Net spin moment per atom, work function and surface energy for a set of films with (001) faces that contain cobalt

For 12 films with (001) faces that contain cobalt, the net spin moment per atom, work function and surface energy below were calculated with PBE in GPAW 26.7.0.

| crystal | crystal structure | film | net moment per atom (μB) | work function (eV) | surface energy (J/m²) |
|---|---|---|---|---|---|
| Co3Se4(001) | C2/m | 5.4 Å | 0.181 | 5.02 | 0.698 |
| CoGe(001) | P2_13 | 9.3 Å | 0.183 | 4.48 | 1.288 |
| Co(001) | Fd-3m | 7.6 Å | 1.781 | 3.45 | 3.179 |
| Co2Cu(001) | C2/m | 11.3 Å | 1.138 | 4.48 | 1.815 |
| CoAs(001) | Pnma | 11.7 Å | 0.000 | 4.82 | 1.070 |
| Co4Ir(001) | C2/m | 16.1 Å | 1.461 | 4.40 | 2.614 |
| Co2Ir(001) | C2/c | 6.3 Å | 1.270 | 5.13 | 2.180 |
| Co3Ir2(001) | Immm | 6.5 Å | 1.302 | 4.92 | 2.743 |
| Al2CoNi(001) | Cmcm | 6.1 Å | 0.000 | 4.81 | 1.720 |
| FeCoNi(001) | P2/m | 6.1 Å | 1.720 | 4.95 | 2.052 |
| CoCu2(001) | I4/mmm | 22.5 Å | 0.549 | 4.54 | 1.485 |
| FeCo4(001) | Immm | 6.3 Å | 1.942 | 4.50 | 2.423 |

As a tendency, the surface energy is higher where the net spin moment per atom is larger. CoGe(001) breaks this tendency: its net spin moment per atom is larger than that of Al2CoNi(001) (0.183 μB against 0.000 μB), yet its surface energy is lower (1.288 J/m² against 1.720 J/m²). The tendency fails for FeCoNi(001) and Co3Ir2(001) too. With 1.720 μB against 1.302 μB, the net spin moment per atom of FeCoNi(001) is larger, yet its surface energy, 2.052 J/m², is lower than the 2.743 J/m² found for Co3Ir2(001).